Work function and density of states near the Fermi level of films with (010) faces that contain tantalum

Listed here are 10 films with (010) faces that contain tantalum together with their work function and density of states near the Fermi level, each obtained from an LDA calculation in SIESTA. Structural relaxation was done separately, with PBEsol, prior to the calculations reported here.

```
crystal         crystal structure    film  work function (eV)  DOS within 0.2 eV of the Fermi level (states/eV per atom)
TaNbAl6(010)                 C2/m   9.6 Å                4.29                                                       0.45
TiTaAl3Co(010)               Amm2   3.8 Å                3.81                                                       0.78
Ta3CN2(010)                  Amm2  18.3 Å                4.49                                                       0.36
TaNbVC3(010)                 Imm2   6.6 Å                3.89                                                       0.49
TaW3Si8(010)                 Cmmm  11.8 Å                4.52                                                       0.43
ZrTaN2(010)                  C2/m   6.1 Å                3.53                                                       0.51
Ta2WMo2(010)                 Fmmm   6.8 Å                4.70                                                       0.99
TaCrN2(010)                    Cm   6.2 Å                3.77                                                       0.58
TaNbB2(010)                  Amm2   9.8 Å                4.05                                                       0.50
HfTa3(010)                   Cmmm   9.5 Å                4.17                                                       1.55
```

Within this table there is no discernible connection between the work function and the density of states near the Fermi level. The highest density of states near the Fermi level in the set belongs to HfTa3(010) (1.55 states/eV per atom), and the lowest belongs to Ta3CN2(010) (0.36 states/eV per atom).